For 10 crystals of space group P6_3mc that contain carbon, I give the band gap and formation energy below. These are calculated values, obtained with LDA as implemented in Quantum ESPRESSO 7.5. The mean atomic mass needs no calculation. It is fixed by the formula.

| crystal | mean atomic mass (u) | band gap (eV) | formation energy (eV/atom) |
|---|---|---|---|
| OsBC | 71 | 0.0 | 0.492 |
| TiGeC2 | 36 | 1.1 | 0.230 |
| TaSiC2 | 58 | 0.0 | 0.113 |
| ZrSiC2 | 36 | 0.6 | 0.007 |
| HfSiC2 | 58 | 1.0 | -0.049 |
| CrAlMoC | 47 | 0.0 | -0.212 |
| TiNbC2 | 41 | 0.0 | -0.227 |
| ZrTiC2 | 41 | 0.4 | -0.292 |
| HfTiC2 | 63 | 0.5 | -0.335 |
| NbCrAlC | 46 | 0.0 | -0.348 |

The formation energy is highest for OsBC and lowest for NbCrAlC, at 0.492 eV/atom and -0.348 eV/atom respectively. Across this table, knowing the formation energy says little about the band gap.